The following table gives calculated values for the exciton binding energy and refractive index at 589 nm with excitons of 6 crystals of space group I-4m2. The calculations were carried out in VASP with HSE06+BSE. All structures had been relaxed beforehand, using HSE06. The mean atomic mass is included for comparison. It is fixed by the formula and is not a computed result.

| crystal | binding energy of the lowest direct exciton (eV) | mean atomic mass (u) | refractive index at 589 nm, with excitons |
|---|---|---|---|
| ZrSnO4 | 0.56 | 45.7 | 2.026 |
| ZrHfSiGeO8 | 0.68 | 41.5 | 2.048 |
| TiSnO4 | 0.78 | 38.4 | 2.308 |
| Zr2SiGeO8 | 0.85 | 34.3 | 2.069 |
| ZrTiO4 | 0.62 | 33.8 | 2.341 |
| TiGeO4 | 0.57 | 30.7 | 2.292 |

The refractive index at 589 nm with excitons ranges from 2.026 for ZrSnO4 to 2.341 for ZrTiO4. The table suggests an inverse connection between mean atomic mass and refractive index at 589 nm with excitons. Crystals with a higher mean atomic mass usually show a lower refractive index at 589 nm with excitons.

The trend does not hold for TiSnO4 and Zr2SiGeO8. Although the mean atomic mass of TiSnO4 is higher (38.4 u compared with 34.3 u), its refractive index at 589 nm with excitons of 2.308 is higher than the 2.069 of Zr2SiGeO8. Averaged over the 3 crystals that contain titanium, the refractive index at 589 nm with excitons comes to 2.314, compared with 2.048 for the others.